The volume per atom and density of crystals of space group P6_3mc from calculation

The calculations used SevenNet-l3i5 as implemented in SevenNet. They were carried out for 8 crystals of space group P6_3mc. The table gives the resulting volume per atom and density. The column of mean atomic mass was not calculated. It is derived from each formula.

<table>
<tr><th>crystal</th><th>mean atomic mass (u)</th><th>volume per atom (Å³)</th><th>density (g/cm³)</th></tr>
<tr><td>HfC</td><td>95</td><td>14.795</td><td>10.69</td></tr>
<tr><td>MoN</td><td>55</td><td>10.257</td><td>8.90</td></tr>
<tr><td>SmCuSn</td><td>111</td><td>22.717</td><td>8.10</td></tr>
<tr><td>In2BN3</td><td>47</td><td>12.690</td><td>6.16</td></tr>
<tr><td>Ga3AsN2</td><td>52</td><td>14.691</td><td>5.88</td></tr>
<tr><td>Cd3Te2Se</td><td>112</td><td>34.308</td><td>5.42</td></tr>
<tr><td>Ge3Sn</td><td>84</td><td>26.443</td><td>5.28</td></tr>
<tr><td>AlBiO4</td><td>50</td><td>26.980</td><td>3.08</td></tr>
</table>

In most pairs of crystals, the one with the higher density has the smaller volume per atom. HfC does not fit this pattern when set beside In2BN3. Its density is higher, 10.69 g/cm³ against 6.16 g/cm³. Its volume per atom is larger, 14.795 Å³ against 12.690 Å³.

Comparison: HfC against In2BN3. The volume per atom is larger for HfC. Its mean atomic mass is also larger, 95 u against 47 u. Density equals mean atomic mass divided by volume per atom. The mass difference is the reason HfC is denser. The 3 crystals that contain nitrogen have a mean volume per atom of 12.546 Å³. The others have a mean of 25.049 Å³. No crystal in the table exceeds the volume per atom of Cd3Te2Se, which is 34.308 Å³. None falls below that of MoN, which is 10.257 Å³.